The following table gives calculated values for the band gap, lattice parameter a and density of 7 crystals of space group P-4m2. The calculations were carried out in VASP with PBEsol+D3(BJ).

| crystal | band gap (eV) | a (Å) | density (g/cm³) |
|---|---|---|---|
| InBP2 | 0.0 | 3.5210 | 4.559 |
| InCuSe2 | 0.0 | 4.0585 | 5.973 |
| GaBP2 | 0.2 | 3.4423 | 3.917 |
| AlBP2 | 0.4 | 3.4397 | 2.698 |
| ZnBeS2 | 2.9 | 3.5556 | 3.558 |
| In3AuP2Te2 | 0.0 | 4.2700 | 6.367 |
| GaAlSb2 | 0.5 | 4.3044 | 5.032 |

There is a general tendency for the density to be higher where the lattice parameter a is larger. The trend does not hold for ZnBeS2 and InBP2. Although the lattice parameter a of ZnBeS2 is larger (3.5556 Å compared with 3.5210 Å), its density of 3.558 g/cm³ is lower than the 4.559 g/cm³ of InBP2. The lattice parameter a ranges from 3.4397 Å for AlBP2 to 4.3044 Å for GaAlSb2. In the series AlBP2 3.4397 Å, GaBP2 3.4423 Å, InBP2 3.5210 Å, a single element is replaced by the next one down its group, and each replacement raises the lattice parameter a. Averaged over the 3 crystals that contain boron, the lattice parameter a comes to 3.4677 Å, compared with 4.0471 Å for the others.